Calculated formation energy, volume per atom and band gap of crystals that contain tin

Below are the calculated formation energy, volume per atom and band gap of 13 crystals that contain tin. All values come from LAK calculations in VASP.

\begin{tabular}{lrrr}
\hline
crystal & formation energy (eV/atom) & volume per atom (Å³) & band gap (eV) \\
\hline
CoSn (P6/mmm) & 0.2783 & 17.358 & 0.00 \\
SiGe2Sn3 (Cm) & 0.1067 & 29.828 & 0.00 \\
GeSnSe4 (Cmmm) & 0.0205 & 27.096 & 0.00 \\
AlSnTe2 (P4/mmm) & 0.0014 & 30.578 & 0.00 \\
ZnSnN2 (Pna2\_1) & -0.1650 & 13.946 & 0.83 \\
Nb6AlSn (Pm-3) & -0.2227 & 18.788 & 0.00 \\
Zr3GeSn2 (Cm) & -0.3703 & 22.807 & 0.00 \\
K2GeSnO4 (C2) & -1.7807 & 17.365 & 2.97 \\
SnO2 (rutile) & -2.0445 & 12.329 & 1.94 \\
SnSiO4 (P-3m1) & -2.0598 & 21.881 & 2.33 \\
RbSn4P3O12 (F-43c) & -2.1907 & 18.189 & 4.03 \\
HfSnO4 (I4\_1/amd) & -2.7181 & 13.094 & 3.27 \\
Ba2TiSnO6 (Fm-3m) & -3.0114 & 13.775 & 3.35 \\
\hline
\end{tabular}

Crystals that contain oxygen, 6 in this table, reach a mean band gap of 2.98 eV. The remaining crystals have a mean of 0.12 eV. Crystals with a larger band gap mostly have a lower formation energy. ZnSnN2 does not follow this tendency: its band gap is larger than that of Zr3GeSn2 (0.83 eV compared with 0.00 eV), yet its formation energy is higher (-0.1650 eV/atom compared with -0.3703 eV/atom).